**Debye temperature and Poisson's ratio for crystals that contain nitrogen**

We start from a table of 10 crystals that contain nitrogen. For each one it gives the Debye temperature and Poisson's ratio, as calculated with PET-OMat-S in UPET 0.3.1.

```
crystal     structure  elastic Debye temperature (K)  Poisson's ratio
AlB3N4           Amm2                           1344           0.2161
Ti4CrWN6         C2/m                            618           0.3064
Ta3NbN4          Imm2                            607           0.2332
Y2ScInN4         C2/m                            559           0.2469
Ga3InN4          P3m1                            529           0.2544
Hf2Nb2CrN5     I4/mmm                            477           0.3152
HfZnGa2N4       I-42m                            432           0.3108
Ta4Nb2N3           Cm                            415           0.3149
ZrHfN2            R3m                            406           0.3183
CdGePN           P3m1                            333           0.2924
```

Here the Debye temperature and the Poisson's ratio tend to move in opposite directions. Check Hf2Nb2CrN5 and CdGePN for yourself. Hf2Nb2CrN5 has the higher Debye temperature (477 K, against 333 K for CdGePN), yet its Poisson's ratio (0.3152) is higher than that of CdGePN (0.2924).

Likewise, Ti4CrWN6 and Y2ScInN4 do not follow the tendency. For Ti4CrWN6 we find a Debye temperature of 618 K and a Poisson's ratio of 0.3064, for Y2ScInN4 a Debye temperature of 559 K and a Poisson's ratio of 0.2469. So Ti4CrWN6 has the higher Debye temperature, while its Poisson's ratio is higher. In this set, no crystal has a Poisson's ratio above that of ZrHfN2 (0.3183), and none has one below that of AlB3N4 (0.2161). Ti4CrWN6 and Ta3NbN4 have nearly the same Debye temperature (618 K and 607 K), but clearly different Poisson's ratios (0.3064 and 0.2332). If we separate the 3 crystals that contain hafnium from the rest, the mean Poisson's ratio is 0.3148 for the first group and 0.2663 for the second.